## Values of band gaps in crystals of space group P6_3mc

What follows is a table of band gaps for 14 crystals of space group P6_3mc, computed with PBE in FLEUR MaX-R8.1. Before these calculations, the structures were relaxed with PBE+D3(BJ), which is a different method from the one used for the values here. Unlike the other columns, the mean atomic mass is simply worked out from the formula and is not a computed result.

| crystal | mean atomic mass (u) | band gap (eV) |
|---|---|---|
| PtO2 | 76 | 1.355 |
| WSeS | 98 | 0.805 |
| ZrS2 | 52 | 0.804 |
| WTeSe | 130 | 0.699 |
| MoSeS | 69 | 0.676 |
| PtS2 | 86 | 0.649 |
| SnSeS | 77 | 0.623 |
| MoTeSe | 101 | 0.557 |
| HfSeS | 97 | 0.555 |
| GaInSe2 | 86 | 0.428 |
| MoTeS | 85 | 0.364 |
| MoN | 55 | 0.000 |
| TiSeS | 53 | 0.000 |
| ReSeS | 99 | 0.000 |

PtO2 and SnSeS have nearly the same mean atomic mass (76 u and 77 u), but their band gap differs clearly: 1.355 eV against 0.623 eV. There is no clear pattern linking the mean atomic mass to the band gap in these data.